**Maximum zone-centre phonon frequency without LO shift and minimum direct gap for crystals of space group Pmm2**

Here we collect 16 crystals of space group Pmm2. For each one the table gives the maximum zone-centre phonon frequency without LO shift and minimum direct gap, calculated with PBEsol using the unnamed plane-wave code.

```
crystal	max. phonon at Γ, no LO shift (cm⁻¹)	minimum direct gap (eV)
Zn3CdTe4	186.3	1.003
Al3InP4	437.6	1.417
TiSnPb2O6	715.0	2.154
BaSrHfPbO6	756.5	1.917
Zn3CdS4	331.8	1.673
Mg3HgTe3S	338.1	1.074
YAlAsP	354.1	0.700
Mg2TiSnO6	816.4	2.338
Zn3CdSe4	223.2	0.938
Sr2LaNbO6	768.3	2.674
Zn3CdO4	525.9	0.198
HfTiPb2O6	720.8	2.352
Al2GaInN4	701.8	1.734
Al3InSb4	324.4	0.935
Al2In2P3N	640.9	0.249
ScTaPb2O6	740.9	2.688
```

The largest minimum direct gap in the table belongs to ScTaPb2O6 (2.688 eV). The smallest minimum direct gap belongs to Zn3CdO4 (0.198 eV). On the whole, a larger minimum direct gap goes with a higher maximum zone-centre phonon frequency without LO shift in this table. Expect some exceptions. Not every pair follows this. For Zn3CdTe4 the minimum direct gap is 1.003 eV and the maximum zone-centre phonon frequency without LO shift is 186.3 cm⁻¹. For Zn3CdO4 they are 0.198 eV and 525.9 cm⁻¹. So the larger minimum direct gap here comes with the lower maximum zone-centre phonon frequency without LO shift. Zn3CdS4 is also an exception when compared with Al2In2P3N. Its minimum direct gap is larger, 1.673 eV compared with 0.249 eV, while its maximum zone-centre phonon frequency without LO shift is lower, 331.8 cm⁻¹ compared with 640.9 cm⁻¹. Crystals that contain lead (4 of them) have a mean minimum direct gap of 2.278 eV, whereas the other crystals average 1.244 eV.